# Calculated mean nearest-neighbour distance, work function and band gap of films with (11-20) faces

The table below collects the mean nearest-neighbour distance, work function and band gap of 11 films with (11-20) faces, all of which were calculated with r2SCAN in the unnamed plane-wave code.

| crystal | crystal structure | film | mean nearest-neighbour distance (Å) | work function (eV) | band gap (eV) |
|---|---|---|---|---|---|
| AlNi(11-20) | R-3m | 4.1 Å | 2.444 | 4.4 | 0.0 |
| Al3Ni2(11-20) | P-3m1 | 4.0 Å | 2.400 | 4.6 | 0.0 |
| Zr2AlC(11-20) | P6_3/mmc | 4.9 Å | 2.323 | 3.4 | 0.0 |
| Hf3N2(11-20) | R-3m | 11.2 Å | 2.181 | 3.1 | 0.0 |
| SrPt2Si(11-20) | P6_222 | 7.2 Å | 2.486 | 3.7 | 0.0 |
| ZrHf(11-20) | WC type | 7.9 Å | 3.023 | 3.1 | 0.0 |
| Ce2AsN(11-20) | R-3m | 3.8 Å | 2.382 | 2.4 | 0.0 |
| Zr3W2MoC6(11-20) | – | 9 Å, Mo at the surface | 2.135 | 3.7 | 0.0 |
| AlCu(11-20) | R-3m | 4.1 Å | 2.542 | 4.6 | 0.0 |
| Al6Cu3Ir(11-20) | P3m1 | 8.3 Å | 2.453 | 4.7 | 0.0 |
| WN(11-20) | WC type | 10.0 Å | 2.142 | 4.5 | 0.0 |

Of all the crystals listed, ZrHf(11-20) shows the largest mean nearest-neighbour distance (3.023 Å), while the smallest mean nearest-neighbour distance belongs to Zr3W2MoC6(11-20) (2.135 Å). No clear relation between the work function and the mean nearest-neighbour distance emerges from these results.